For 12 point defects in crystals that contain tin, maximum gap near the Fermi level and change in volume per atom were calculated with r2SCAN using VASP. The results are listed below.

| crystal | crystal structure | defect | max. gap near the Fermi level (eV) | change in volume (%) |
|---|---|---|---|---|
| Cs2SnCl6 | Fm-3m | 25% Ba | 2.38 | -4.1 |
| Zn2Sn3O8 | P6_3mc | Al-doped, cell of 26 atoms | 1.76 | 0.6 |
| NaSnP | P6_3mc | Al-doped, cell of 24 atoms | 0.39 | -1.9 |
| GeSnO4 | P-42_1m | Ga-doped, cell of 24 atoms | 2.13 | -1.9 |
| SiGe3Sn2N8 | Pm | Al-doped, cell of 28 atoms | 2.00 | -2.3 |
| SnC | P6_3mc | 6.25% N | 0.46 | 0.3 |
| ZrSn3O8 | Immm | Ti-doped, cell of 24 atoms | 2.53 | -1.7 |
| Mg4SiSnO8 | F-43m | 12.5% P | 0.37 | 12.1 |
| Cu4SnP10 | R3m | 10% Ge | 0.24 | 2.4 |
| SnS2 | I4_1/amd | Pb-doped, cell of 24 atoms | 0.73 | 1.5 |
| Si5GeSnC5 | R3 | P-doped, cell of 24 atoms | 1.17 | 0.1 |
| GeSn3O8 | Pmmm | Al-doped, cell of 24 atoms | 2.06 | -2.8 |

At the top of the change in volume per atom range is Mg4SiSnO8 with 12.5% P with 12.1 %. At the bottom is Cs2SnCl6 with 25% Ba with -4.1 %. Crystals with a larger maximum gap near the Fermi level mostly have a smaller change in volume per atom. The tendency does not hold for Al-doped Zn2Sn3O8 and Al-doped NaSnP. With maximum gap near the Fermi level values of 1.76 eV and 0.39 eV, the change in volume per atom of Al-doped Zn2Sn3O8 is larger: 0.6 % against -1.9 %. Another exception: Ti-doped ZrSn3O8 has a larger maximum gap near the Fermi level than Al-doped SiGe3Sn2N8 (2.53 eV versus 2.00 eV), while its change in volume per atom is larger (-1.7 % versus -2.3 %). The 3 crystals that contain silicon have a mean change in volume per atom of 3.3 %. The others average -0.8 %.